The table below lists the ionisation energy and band gap of 9 single layers. I calculate all values with HSE06 in the unnamed code. Before these calculations, PBEsol serves to relax the crystal structures.

| crystal | ionisation energy (eV) | band gap (eV) |
|---|---|---|
| PdPtBrCl3 | 7.18 | 2.7 |
| InClO | 8.73 | 4.3 |
| Bi2Te2Se | 5.77 | 1.4 |
| Ga3Te2S | 5.67 | 2.4 |
| Li3AlGa2S6 | 7.73 | 3.9 |
| AlGaIn2Se4 | 5.81 | 2.3 |
| SnBi2Te4 | 5.31 | 1.1 |
| HfSe2 | 5.97 | 1.2 |
| Ga3Te2Se | 5.55 | 2.3 |

Of all the crystals here, InClO comes out with the largest band gap (4.3 eV), while SnBi2Te4 has the smallest (1.1 eV). I see a tendency for the ionisation energy to be higher in crystals whose band gap is larger. Against this tendency, Ga3Te2S has a larger band gap than HfSe2 (2.4 eV against 1.2 eV) and yet a lower ionisation energy (5.67 eV against 5.97 eV). The crystals that contain selenium (4 of them) have a mean band gap of 1.8 eV, the others one of 2.9 eV.